**Crystals of two elements: net spin moments per atom**

The table lists the net spin moments per atom of 12 crystals of two elements, as calculated with LAK in VASP 6.6.1. All structures had been relaxed beforehand, with PBE. The mean atomic mass column is obtained from the formula alone, not from the calculations.

| crystal | mean atomic mass (u) | net moment per atom (μB) |
|---|---|---|
| CoPt (CsCl type) | 127.0 | 1.260 |
| Cr5Te8 (P-3m1) | 98.5 | 1.107 |
| Ni3Pt (Cu3Au type) | 92.8 | 0.763 |
| NiPd (P3m1) | 82.6 | 0.609 |
| Co7Ru (Cmm2) | 64.2 | 1.738 |
| FeNi2 (cubic Laves) | 57.7 | 1.445 |
| Fe7Co (Im-3m) | 56.2 | 2.565 |
| TiCu (Pmma) | 55.7 | 0.447 |
| MnFe2 (Fmmm) | 55.5 | 2.831 |
| TiCo (CsCl type) | 53.4 | 0.438 |
| Cr3S4 (C2/m) | 40.6 | 1.428 |
| MnN (I-4m2) | 34.5 | 0.000 |

Of all crystals in the table, MnN has the smallest net spin moment per atom (0.000 μB) and MnFe2 the largest (2.831 μB). When the mean atomic mass and the net spin moment per atom are compared across the table, no consistent relation is found.

Although the mean atomic mass is nearly the same for Fe7Co (56.2 u) and TiCu (55.7 u), their net spin moment per atom is not: 2.565 μB for Fe7Co, 0.447 μB for TiCu. A mean net spin moment per atom of 2.280 μB is found for the 3 crystals that contain iron, compared with 0.866 μB for the rest.